Here we look at 6 crystals of space group P-31m. The table shows their volume per atom, net spin moment per atom and lattice parameter c. We calculated these values with PBE, using VASP.

| crystal | volume per atom (Å³) | net moment per atom (μB) | c (Å) |
|---|---|---|---|
| Mn4CoGe3 | 13.5 | 1.5 | 4.911 |
| Nb8V2Ge7 | 16.4 | 0.0 | 5.310 |
| Cr10FeSb6 | 17.4 | 0.8 | 5.440 |
| Ta10Ga7Ni | 16.4 | 0.0 | 5.415 |
| Ti8V2CuSn6 | 18.2 | 0.1 | 5.465 |
| CoCu4Si3 | 12.5 | 0.0 | 4.860 |

Sorting the crystals by volume per atom does not sort them by net spin moment per atom. No clear link between the two appears here.